## Calculated ionisation energy, band gap and electron affinity for films with (010) faces

Below are 12 films with (010) faces with their ionisation energy, band gap and electron affinity. All values were calculated in GPAW 26.7.0 at the PBE0@PBE level. These calculations use geometries relaxed earlier with r2SCAN.

| crystal | crystal structure | film | ionisation energy (eV) | band gap (eV) | electron affinity (eV) |
|---|---|---|---|---|---|
| RbK2Cl3(010) | Immm | 9.5 Å | 7.54 | 6.839 | 0.70 |
| AlGaIn2P4(010) | Cm | 4.0 Å | 6.40 | 3.352 | 3.05 |
| HgP4(010) | P2_1/c | 10.4 Å | 5.58 | 1.747 | 3.84 |
| KClO3(010) | P2_1/m | 8.4 Å | 8.09 | 7.457 | 0.64 |
| SnSiO4(010) | Cmmm | 9.7 Å | 8.68 | 3.929 | 4.75 |
| ZnCd2Te2Se(010) | Imm2 | 6.6 Å | 6.04 | 2.580 | 3.46 |
| Zn2BeSeS2(010) | Imm2 | 11.1 Å | 6.90 | 4.423 | 2.48 |
| Lu2Se3(010) | Immm | 11.0 Å | 6.53 | 3.156 | 3.38 |
| CaC2(010) | C2/c | 4.1 Å | 7.19 | 5.635 | 1.55 |
| LaTaO4(010) | P2/c | 11.3 Å | 8.28 | 6.742 | 1.54 |
| AlGaInAs3(010) | Imm2 | 8.2 Å | 5.75 | 2.356 | 3.39 |
| Al2Se3(010) | Cc | 13.4 Å | 7.06 | 3.601 | 3.46 |

Range of band gap: from 1.747 eV for HgP4(010) up to 7.457 eV for KClO3(010). The ionisation energy broadly follows the band gap: a larger band gap usually comes with a higher ionisation energy.

Against the trend, RbK2Cl3(010) has an ionisation energy of 7.54 eV, lower than the 8.68 eV of SnSiO4(010), even though its band gap of 6.839 eV is larger than the 3.929 eV of SnSiO4(010). Mean band gap: 6.043 eV for the 3 crystals that contain oxygen, 3.743 eV for the rest.